# Ionisation energy, surface energy and band gap calculated for films with (010) faces that contain sulfur

Using VASP 6.6.1, the ionisation energy, surface energy and band gap of the 9 films with (010) faces that contain sulfur collected in this table were computed with PBE.

\begin{tabular}{lrrrrr}
\hline
crystal & crystal structure & film & ionisation energy (eV) & surface energy (J/m²) & band gap (eV) \\
\hline
GeSnTeS(010) & Cm & 8.4 Å & 4.7 & 0.2 & 0.847 \\
Cd3HgSe2S2(010) & Cm & 8.6 Å & 5.8 & 0.2 & 1.348 \\
ZnCd3Se2S2(010) & Cm & 10.4 Å & 5.8 & 0.3 & 1.463 \\
Zn2SeS(010) & Pmc2\_1 & 13.7 Å & 5.7 & 0.3 & 1.658 \\
BiSI(010) & Pnma & 6.2 Å & 5.6 & 0.3 & 1.596 \\
BeCd2Se2S(010) & Imm2 & 12.3 Å & 5.4 & 0.3 & 1.361 \\
Zn6Se5S(010) & Cm & 18.1 Å & 5.7 & 0.3 & 1.574 \\
Mg3Zn3Se5S(010) & Cm & 18.5 Å & 6.0 & 0.4 & 1.965 \\
Na2S(010) & Pnma & 10.8 Å & 4.1 & 0.4 & 1.809 \\
\hline
\end{tabular}

Of all entries, GeSnTeS(010) has the smallest band gap at 0.847 eV, whereas Mg3Zn3Se5S(010) reaches 1.965 eV, the largest band gap listed. Crystals with a larger band gap tend to have a higher surface energy as well.

Close agreement in band gap between Cd3HgSe2S2(010) (1.348 eV) and BeCd2Se2S(010) (1.361 eV) is not matched by their surface energy, which is 0.2 J/m² and 0.3 J/m². The 4 crystals that contain zinc have a mean band gap of 1.665 eV, compared with 1.392 eV for the rest.